Computed gap between filled and empty levels, defect formation energy and outward shift of the neighbours of sulfur vacancies

We calculated the gap between filled and empty levels, defect formation energy and outward shift of the neighbours of 7 sulfur vacancies with rev-vdW-DF2. The runs were done in VASP. The table below collects the results.

```
crystal      crystal structure                                              defect  gap between filled and empty levels (eV)  defect formation energy (eV)  mean outward shift of neighbours (Å)
ZnCdHgS3                    C2           S vacancy (site 4 of 4), cell of 23 atoms                                      0.84                         2.440                                  -0.2
WMoS4                     Pmma  S vacancy (next to 1 Mo and 2 W), cell of 23 atoms                                      0.39                         3.371                                   0.0
WMo3Te4S4                   Pm           S vacancy (site 1 of 4), cell of 23 atoms                                      0.26                         3.728                                  -0.1
Mo2SeS3                  P-6m2           S vacancy (site 1 of 3), cell of 35 atoms                                      0.19                         3.278                                   0.0
Bi2Sb2Te3S3                R3m           S vacancy (site 1 of 3), cell of 29 atoms                                      0.06                         1.966                                  -0.1
PdSeS                   Pca2_1                         S vacancy, cell of 23 atoms                                      0.00                         1.837                                  -0.2
NiPS3                     C2/m           S vacancy (site 1 of 2), cell of 29 atoms                                      0.00                         1.182                                  -0.2
```

Crystals with a higher defect formation energy tend to have a larger gap between filled and empty levels. The trend is not strict. The trend does not hold for the S vacancy in WMo3Te4S4 and the S vacancy in ZnCdHgS3. The S vacancy in WMo3Te4S4 has a defect formation energy of 3.728 eV, which is higher than the 2.440 eV of the S vacancy in ZnCdHgS3. Its gap between filled and empty levels of 0.26 eV is still smaller than the 0.84 eV of the S vacancy in ZnCdHgS3. The pure elements serve as the source and sink of atoms for each defect energy. All defects are neutral.